Films with (110) faces: ionisation energy, electron affinity and band gap

Calculations with HSE06 in VASP 6.6.1 give the ionisation energy, electron affinity and band gap for the 17 films with (110) faces in the table below. Before these calculations, the structures were relaxed with a different method, PBE.

```
crystal        crystal structure              film  ionisation energy (eV)  electron affinity (eV)  band gap (eV)
BiVO4(110)              I4_1/amd             7.8 Å                    8.44                    4.98          3.459
HfSiO4(110)                F-43m             8.8 Å                    6.74                    4.96          1.781
InN(110)             zinc blende            14.3 Å                    5.79                    4.93          0.859
Ge2N2O(110)                 Imm2             8.8 Å                    7.71                    4.74          2.972
CdS(110)             zinc blende            16.7 Å                    6.63                    4.27          2.358
AlAs(110)            zinc blende            12.2 Å                    5.80                    4.09          1.719
GaN(110)             zinc blende             6.4 Å                    6.55                    3.88          2.664
SiGeO4(110)               C222_1             5.1 Å                    9.77                    3.83          5.944
SiO2(110)                 rutile            12.0 Å                    9.29                    3.66          5.632
PbSe(110)              rock salt            13.2 Å                    5.09                    3.58          1.503
ZnSe(110)            zinc blende            10.1 Å                    6.34                    3.58          2.760
Sn4PbTe5(110)             I4/mmm            12.9 Å                    4.38                    3.42          0.964
SiC(110)             zinc blende  18.6 Å, H-capped                    5.69                    3.17          2.518
Ba2Te3(110)               I4_1md             4.7 Å                    4.77                    2.80          1.967
CaSe(110)              rock salt             6.3 Å                    4.52                    2.54          1.978
BaTe(110)              rock salt             7.5 Å                    4.04                    2.47          1.572
BaS(110)               rock salt             6.8 Å                    4.01                    2.01          2.003
```

If we compare two crystals, the one with the higher ionisation energy will in most cases also have the larger electron affinity. SiO2(110) and InN(110) go against the tendency. Although the ionisation energy of SiO2(110) is higher (9.29 eV versus 5.79 eV), its electron affinity is smaller than that of InN(110) (3.66 eV versus 4.93 eV). Of all the crystals in the table, SiGeO4(110) has the highest ionisation energy, 9.77 eV, and BaS(110) the lowest, 4.01 eV.